This brief covers 9 crystals of space group R3m. The formation energy and c-axis lattice thermal conductivity at 300 K in the table come from my PET-MAD-S 1.6 calculations in UPET.

```
crystal     formation energy (eV/atom)  c-axis lattice thermal conductivity at 300 K (W/(m K))
Zn5Cd2Te7                        -0.57                                                       4
HfGe2N4                          -0.54                                                       9
AlInAs2                          -0.47                                                      20
Ge2SiN4                          -0.39                                                      46
Ga7Sb2As4P                       -0.36                                                      13
Ga5Sb3P2                         -0.27                                                      14
Al3B2As3P2                       -0.26                                                      20
CuGeAsSe                         -0.19                                                       9
CuGeAsTe                         -0.05                                                      11
```

Across this table, knowing the formation energy says little about the c-axis lattice thermal conductivity at 300 K.